The table gives the elastic constant C33, mean nearest-neighbour distance and Young's modulus calculated for 10 crystals that contain cadmium. The calculations were performed with VASP at the PBEsol level.

```
crystal      structure  C33 (GPa)  mean nearest-neighbour distance (Å)  Young's modulus (GPa)
Mg6CdO7         I4/mmm     261.21                                2.086                  246.0
Zn3CdO4            R3m     227.82                                1.986                   77.1
MgZnCd2O4        P-4m2     142.15                                2.037                   75.4
Zn2CdHgS4         P3m1     127.70                                2.376                   61.4
CdP2            I4_122     116.88                                2.337                   71.4
Cd2SnS3          P-3m1     106.35                                2.741                   81.8
Mg3Zn2CdSe6       P31m      87.77                                2.500                   47.5
MgCd3Se3S          R3m      83.65                                2.571                   42.8
Zn2Cd3TeS4       I-4m2      77.96                                2.452                   51.2
ZrCdAu6Se6          R3      39.17                                2.516                   21.5
```

- The mean nearest-neighbour distance ranges from 1.986 Å for Zn3CdO4 to 2.741 Å for Cd2SnS3.
- Crystals with a higher elastic constant C33 tend to have a smaller mean nearest-neighbour distance.
- Contrary to this tendency, Cd2SnS3 has a higher elastic constant C33 than Zn2Cd3TeS4 (106.35 GPa against 77.96 GPa), while its mean nearest-neighbour distance is larger (2.741 Å against 2.452 Å).

Calculations of this kind do not establish whether all of these crystals can be made, and some of them exist only on paper.